Crystals that contain tin: mean nearest-neighbour distance, maximum atomic spin moment and density of states near the Fermi level

The table lists the mean nearest-neighbour distance, maximum atomic spin moment and density of states near the Fermi level of 7 crystals that contain tin, which we calculate with PBEsol in VASP 6.6.1.

```
crystal     structure  mean nearest-neighbour distance (Å)  max. spin moment of an atom (μB)  DOS within 0.2 eV of the Fermi level (states/eV per atom)
ZrRuSnPbO6       Imm2                               2.0856                               1.3                                                        0.3
RuSnPb2O6      P4/mmm                               2.1500                               0.8                                                        0.4
CoCu2SnS4       I-42m                               2.2524                               1.8                                                        0.5
Ru6GeSn          R-3m                               2.5286                               0.7                                                        1.1
Co3Au3Sn2        Amm2                               2.5942                               1.6                                                        1.2
FeMoSn       P6_3/mmc                               2.6043                               2.0                                                        0.8
CoCuPdSn         Pmm2                               2.6555                               1.0                                                        0.9
```

At 2.6555 Å, the mean nearest-neighbour distance of CoCuPdSn exceeds that of every other crystal here, and at 2.0856 Å, the mean nearest-neighbour distance of ZrRuSnPbO6 falls below all the rest. Crystals with a higher density of states near the Fermi level mostly have a larger mean nearest-neighbour distance as well. An exception is Ru6GeSn, whose density of states near the Fermi level of 1.1 states/eV per atom is higher than that of FeMoSn (0.8 states/eV per atom), while its mean nearest-neighbour distance, 2.5286 Å, is smaller than that of FeMoSn, 2.6043 Å.